**Exercise: comparing minimum direct gaps across crystals of four elements**

Let us work through a set of 16 crystals of four elements. Their minimum direct gaps were calculated with GPAW 26.7.0 at the LDA level and are listed below. The structures used here were relaxed beforehand with r2SCAN. Unlike the other columns, the mean atomic mass was not calculated with the method above but worked out from the formula. Keep in mind that some of these crystals exist only on paper, and calculations of this kind cannot tell us whether all of them can be made.

```
crystal     structure  minimum direct gap (eV)  mean atomic mass (u)
LaAl2BiO6        Imm2                    3.341                 49.78
HfZn2SiO6      P2_1/c                    3.333                 43.33
CsAuC2N2          R-3                    3.277                 63.65
NaZr2BiO6          R3                    3.244                 51.04
Zn2SiSnO6      P2_1/c                    2.224                 37.35
NaLaTi2O6      P4/mmm                    2.119                 35.36
Ag2WSnO6          R-3                    1.945                 61.43
Li2TaNbO6       Fm-3m                    1.894                 38.37
HfSiGe4N8         R3m                    1.891                 43.51
NaTi2BiO6       Fm-3m                    1.656                 42.37
BaSn2PbO6        Pmm2                    1.612                 67.79
Cs2PtBr3F3       Fmm2                    1.503                 84.18
ScInAg2S4        P2/m                    1.179                 62.97
YSc2InN4         Pmm2                    0.678                 43.71
GaIn4BN6           P3                    0.319                 51.99
ZnGa2SnN4          Pm                    0.299                 47.45
```

Comparing mean atomic mass with minimum direct gap, we find no clear relation between the two in this table. Look at NaZr2BiO6 next to GaIn4BN6: a mean atomic mass of 51.04 u against 51.99 u is hardly a difference, but a minimum direct gap of 3.244 eV against 0.319 eV clearly is.